Crystals of three elements: calculated formation energy and net spin moment per atom

The formation energy and net spin moment per atom shown here for 8 crystals of three elements were not measured but calculated, with PBE+U as implemented in VASP. The mean atomic mass given in the table was not a result of the calculations but followed directly from the chemical formula.

| crystal | structure | formation energy (eV/atom) | net moment per atom (μB) | mean atomic mass (u) |
|---|---|---|---|---|
| GdAu4B | P6/mmm | −0.17 | 1.3 | 159.32 |
| GdGa3Os | Pm-3m | −0.45 | 0.5 | 111.33 |
| Mn7SnO12 | R-3 | −1.90 | 1.4 | 34.76 |
| Cs2VO3 | Cmcm | −2.21 | 0.2 | 60.79 |
| Ca2MnO4 | I4_1/acd | −2.77 | 0.0 | 28.44 |
| KCr3F10 | Fdd2 | −3.05 | 0.2 | 27.50 |
| Gd3SbO7 | Cmcm | −3.35 | 0.0 | 64.14 |
| CaFeF5 | P2_1/c | −3.36 | 0.0 | 27.27 |

The formation energy and the net spin moment per atom tended to rise together: where the formation energy was higher, the net spin moment per atom was usually larger as well. An exception to this tendency was GdAu4B: its formation energy was higher than that of Mn7SnO12 (−0.17 eV/atom against −1.90 eV/atom), yet its net spin moment per atom was smaller (1.3 μB against 1.4 μB). Among the crystals in the table, 3 contain gadolinium. Their mean formation energy was −1.32 eV/atom, while that of the others was −2.66 eV/atom. Of the crystals in the table, GdAu4B had the highest formation energy, at −0.17 eV/atom, and CaFeF5 the lowest, at −3.36 eV/atom.